### Crystals of space group P3m1 compared by minimum direct gap and mean nearest-neighbour distance

Below are 7 crystals of space group P3m1 with their minimum direct gap and mean nearest-neighbour distance. The values come from revPBE calculations in GPAW 26.7.0. Unlike the other columns, the mean atomic mass comes directly from the formula.

| crystal | mean atomic mass (u) | minimum direct gap (eV) | mean nearest-neighbour distance (Å) |
|---|---|---|---|
| Al2InAs3 | 66 | 0.6 | 2.5217 |
| Ga3AlAs4 | 67 | 0.4 | 2.5066 |
| SiC | 20 | 2.9 | 1.9060 |
| Ga5InAsP5 | 58 | 0.7 | 2.4329 |
| MgZn2SeS2 | 50 | 1.6 | 2.4270 |
| ScInN2 | 47 | 1.4 | 2.1391 |
| Zn2TeSe | 84 | 0.5 | 2.5576 |

Of all the entries, Zn2TeSe has the largest mean nearest-neighbour distance, at 2.5576 Å. The smallest is that of SiC, at 1.9060 Å. Where the mean atomic mass is higher, the mean nearest-neighbour distance is mostly larger too. Ga3AlAs4 and Al2InAs3 go against this: Ga3AlAs4 has the higher mean atomic mass (67 u against 66 u), yet its mean nearest-neighbour distance is smaller (2.5066 Å against 2.5217 Å).